# Crystals that contain nickel and their calculated formation energy and mean nearest-neighbour distance

Listed here are 16 crystals that contain nickel with their formation energy and mean nearest-neighbour distance, calculated at the PET-OMat-S level using UPET.

```
crystal              formation energy (eV/atom)  mean nearest-neighbour distance (Å)
Al2NiPt5 (I4/mmm)                        -0.668                                 2.72
ZnNiPt2 (C2/m)                           -0.279                                 2.66
Ti5NiGeSn (Amm2)                         -0.322                                 2.64
TaCoNiRu (Pmmm)                          -0.269                                 2.64
CoNiPd2Pt2 (P4mm)                        -0.057                                 2.62
AlNi2Ag (Heusler)                        -0.190                                 2.57
Al3Ga2Ni5 (P4/mmm)                       -0.535                                 2.51
Ni4Rh (R-3m)                              0.052                                 2.49
CrNi3 (R-3m)                              0.051                                 2.48
BaZrNi10 (P6/mmm)                        -0.045                                 2.48
NiPt2RuGe4 (Pm)                          -0.361                                 2.48
CoNiSi2Ge2 (P4/mmm)                      -0.286                                 2.37
Ni3Sn2S2 (R-3m)                          -0.397                                 2.34
Co2NiRuSi8 (Cmmm)                        -0.385                                 2.34
MgNi4S8 (R-3m)                           -0.375                                 2.30
ErNi2B2C (I4/mmm)                        -0.542                                 1.85
```

I find no clear connection between the mean nearest-neighbour distance and the formation energy of these crystals. Al3Ga2Ni5 and BaZrNi10 are almost alike in mean nearest-neighbour distance, at 2.51 Å and 2.48 Å, while their formation energy differs clearly, being -0.535 eV/atom for Al3Ga2Ni5 and -0.045 eV/atom for BaZrNi10.